The table holds 12 crystals that contain zinc. It lists their formation energy, mean nearest-neighbour distance and density. UPET was used to compute these with PET-OMAD-S.

| crystal | structure | formation energy (eV/atom) | mean nearest-neighbour distance (Å) | density (g/cm³) |
|---|---|---|---|---|
| Zn3CdCu4Ag4 | Pmm2 | 0.135 | 2.570 | 8.912 |
| TiZnPt2 | Heusler | −0.734 | 2.672 | 14.236 |
| Mg2Zn2CdS5 | I-4m2 | −1.014 | 2.386 | 3.480 |
| ZnCu | P4mm | −0.081 | 2.503 | 8.647 |
| Y4MgZnSe8 | F-43m | −1.599 | 2.613 | 4.775 |
| ZnAu | CsCl type | −0.232 | 2.707 | 14.268 |
| Ti2Zn5Ir | I4/mmm | −0.283 | 2.661 | 9.001 |
| ZnAu3 | Cu3Au type | −0.148 | 2.836 | 16.893 |
| ZnHg2PbSe4 | R3m | −0.309 | 2.613 | 7.077 |
| SrZn2AsP | P4mm | −0.556 | 2.557 | 4.602 |
| Zn3CdTe2SeS | Cm | −0.508 | 2.466 | 5.464 |
| CsZn4As3 | P4/mmm | −0.283 | 2.656 | 5.707 |

The density mostly grows with the mean nearest-neighbour distance. A few crystals may break this pattern. Compare Y4MgZnSe8 with ZnCu. The mean nearest-neighbour distance is larger for Y4MgZnSe8, at 2.613 Å against 2.503 Å. The density of Y4MgZnSe8, 4.775 g/cm³, is nevertheless lower than that of ZnCu, 8.647 g/cm³.

ZnAu3 has the largest mean nearest-neighbour distance in the table, at 2.836 Å. Mg2Zn2CdS5 has the smallest, at 2.386 Å. The mean nearest-neighbour distance hardly differs between TiZnPt2 and CsZn4As3. It is 2.672 Å and 2.656 Å. The density is clearly different, at 14.236 g/cm³ and 5.707 g/cm³.

Some of these crystals exist only on paper. Whether all of them can be made is not shown by such calculations.